Crystals with the rutile structure, with calculated band gaps

ABINIT was used to calculate the band gaps of 10 crystals with the rutile structure with G0W0@PBE, and the results were entered in the table. The geometries used here came from an earlier relaxation with PBEsol. The mean atomic mass came from the formula alone and needed no calculation.

```
crystal,mean atomic mass (u),band gap (eV)
ZnF2,34.5,6.87
HfO2,70.2,5.82
BeH2,3.7,4.96
HgF2,79.5,3.69
SiO2,20.0,7.86
CaBr2,66.6,6.79
MgBr2,61.4,5.33
ZrO2,41.1,5.05
MgF2,20.8,11.40
TiO2,26.6,3.08
```

MgF2 showed the largest band gap in the table (11.40 eV), while the smallest band gap, 3.08 eV, was found for TiO2. The mean atomic mass of a crystal here gave no useful indication of its band gap. Where a single element was replaced by the one below it in its group, the band gap increased each time (TiO2 3.08 eV, ZrO2 5.05 eV, HfO2 5.82 eV).